The table below lists the net spin moment per atom and formation energy of 11 crystals that contain iron, all calculated with PBEsol in GPAW.

| crystal | structure | net moment per atom (μB) | formation energy (eV/atom) |
|---|---|---|---|
| Na2FeSnS4 | I-42m | 0.0 | −0.651 |
| Fe2CoPt | Pmmm | 1.8 | −0.056 |
| Sc2FeBiO6 | R3 | 0.5 | −2.345 |
| MnFe2 | C2/m | 0.0 | −0.011 |
| Fe15Co | Pm-3m | 2.2 | −0.001 |
| TiFeSb2O6 | Pmm2 | 0.4 | −1.680 |
| Fe7Pt | Cmmm | 2.0 | 0.052 |
| RbFeH4 | P4/mmm | 0.0 | 0.124 |
| Fe2CoNi4Pd | P4/mmm | 1.3 | −0.043 |
| Fe2Pd | C2/m | 0.0 | 0.105 |
| Fe2Co3Ni6Ru | Cm | 1.0 | 0.053 |

The 4 crystals that contain cobalt have a mean net spin moment per atom of 1.6 μB, the others one of 0.4 μB. As for net spin moment per atom and formation energy, the table gives no sign that one tracks the other.